Magnesium-doped crystals, calculated distance to the site's neighbours, change in volume per atom and maximum gap near the Fermi level

Table lists 16 magnesium-doped crystals with distance to the site's neighbours, change in volume per atom and maximum gap near the Fermi level, calculated with PBEsol in GPAW.

| crystal | crystal structure | defect | mean distance to neighbours (Å) | change in volume (%) | max. gap near the Fermi level (eV) |
|---|---|---|---|---|---|
| AlGaIn2Sb4 | I-42m | Mg-doped, cell of 32 atoms | 2.7582 | 0.80 | 0.2 |
| Si5Ge | I-4m2 | Mg-doped, cell of 30 atoms | 2.5695 | 1.88 | 0.3 |
| CdCu2SnTe4 | I-42m | Mg-doped, cell of 32 atoms | 2.7738 | 2.53 | 0.4 |
| LiTaS2 | P6_3/mmc | Mg-doped, cell of 32 atoms | 2.5506 | 0.60 | 0.4 |
| Cd2SeS | P3m1 | Mg-doped, cell of 36 atoms | 2.5083 | −0.44 | 0.6 |
| ZnCd2Se3 | P3m1 | Mg-doped, cell of 36 atoms | 2.6066 | 0.86 | 0.7 |
| AlInAsP | R3m | Mg-doped, −1.5% biaxial strain in the (0001) plane, cell of 28 atoms | 2.5153 | 0.44 | 0.8 |
| Al2GaAs3 | P3m1 | Mg-doped, cell of 24 atoms | 2.5609 | 1.13 | 1.1 |
| Al2InP3 | P3m1 | Mg-doped, cell of 24 atoms | 2.4813 | −0.73 | 1.1 |
| AlCuTe2 | I-42d | Mg-doped, cell of 32 atoms | 2.7457 | 0.70 | 1.2 |
| AlAs | zinc blende | Mg-doped, cell of 32 atoms | 2.5657 | 0.91 | 1.3 |
| Al5Ga2As7 | C2 | Mg-doped, cell of 28 atoms | 2.5678 | 1.00 | 1.3 |
| Al4C3 | R-3m | Mg-doped, cell of 28 atoms | 2.2318 | 1.25 | 1.6 |
| LiH | I4/mmm | Mg-doped, −1% biaxial strain in the (001) plane, cell of 54 atoms | 1.9656 | 2.54 | 2.2 |
| NaLi2H3 | P-3m1 | Mg-doped, cell of 54 atoms | 2.0161 | −0.02 | 3.4 |
| NaHF2 | R-3m | Mg-doped, cell of 32 atoms | 2.0331 | 0.65 | 6.5 |

In most rows a larger maximum gap near the Fermi level goes with a smaller distance to the site's neighbours. Counterexample: maximum gap near the Fermi level of Mg-doped AlCuTe2 is larger than that of Mg-doped LiTaS2 (1.2 eV, 0.4 eV), yet the distance to the site's neighbours of Mg-doped AlCuTe2 is larger (2.7457 Å, 2.5506 Å). Range of distance to the site's neighbours: from 1.9656 Å for Mg-doped LiH to 2.7738 Å for Mg-doped CdCu2SnTe4.